Calculated formation energy and band gap of crystals of space group I4/mmm that contain iodine

This section collects formation energy and band gap for 6 crystals of space group I4/mmm that contain iodine. The values are results of PBE calculations carried out with CP2K. Only the mean atomic mass is not a calculated quantity here. It is fixed by the formula.

```
crystal     formation energy (eV/atom)  mean atomic mass (u)  band gap (eV)
Cs2Pb2IBr5                       -1.39                   121          1.542
Rb2HfI2Cl4                       -1.83                    83          3.186
Cs2Pb2I5Br                       -1.23                   139          1.267
Cs2PdI6                          -0.97                   126          0.322
Na2PdI6                          -0.68                   102          0.000
Li2PdI6                          -0.54                    98          0.000
```

There is a general tendency for the formation energy to be lower in crystals whose band gap is larger. Among the entries, 3 contain palladium. Their mean band gap is 0.107 eV, compared with 1.998 eV for the rest.